Below are the minimum optical phonon frequency and shear modulus for 13 crystals of three elements. All values come from PBEsol calculations that I ran in VASP.

| crystal | structure | min. optical phonon at Γ (cm⁻¹) | shear modulus (GPa) |
|---|---|---|---|
| Li5BrCl4 | Immm | 82.32 | 22.43 |
| CsZnAs | P-6m2 | 61.04 | 21.62 |
| Al2BP3 | P3m1 | 87.81 | 54.96 |
| YTlTe2 | R-3m | 46.87 | 21.66 |
| Mg2Sc6C | Fm-3m | 57.69 | 27.76 |
| Zn3CdO4 | Amm2 | 33.48 | 26.63 |
| KCoO2 | R-3m | 145.81 | 85.25 |
| Ga2InAs3 | Imm2 | 58.07 | 35.89 |
| Ba3PN | Pm-3m | −196.06 | 27.67 |
| TaMoN2 | P3m1 | 92.48 | 53.81 |
| In4Sb3N | P-4m2 | 23.79 | 15.89 |
| Lu2Si2O7 | C2/m | 89.30 | 65.49 |
| Li2InNi | F-43m | 160.56 | 29.49 |

I find the highest shear modulus for KCoO2, 85.25 GPa, and the lowest shear modulus for In4Sb3N, 15.89 GPa. Sorting the table by shear modulus puts most crystals in a similar order by minimum optical phonon frequency, so a higher shear modulus usually means a higher minimum optical phonon frequency. One exception is Ba3PN: its shear modulus is higher than that of CsZnAs (27.67 GPa against 21.62 GPa), yet its minimum optical phonon frequency is lower (−196.06 cm⁻¹ against 61.04 cm⁻¹). Al2BP3 and Li2InNi are a second exception: Al2BP3 has the higher shear modulus (54.96 GPa against 29.49 GPa), yet its minimum optical phonon frequency of 87.81 cm⁻¹ is lower than the 160.56 cm⁻¹ of Li2InNi. I split the table into the 3 crystals that contain oxygen and the remainder. The mean shear modulus is 59.12 GPa in the first group and 31.12 GPa in the second. With values of 27.76 GPa and 27.67 GPa, Mg2Sc6C and Ba3PN are almost equal in shear modulus, yet their minimum optical phonon frequency differs clearly: 57.69 cm⁻¹ against −196.06 cm⁻¹.

In the phonon table below, I list imaginary frequencies as negative numbers. Any negative entry means the structure is not stable in this form.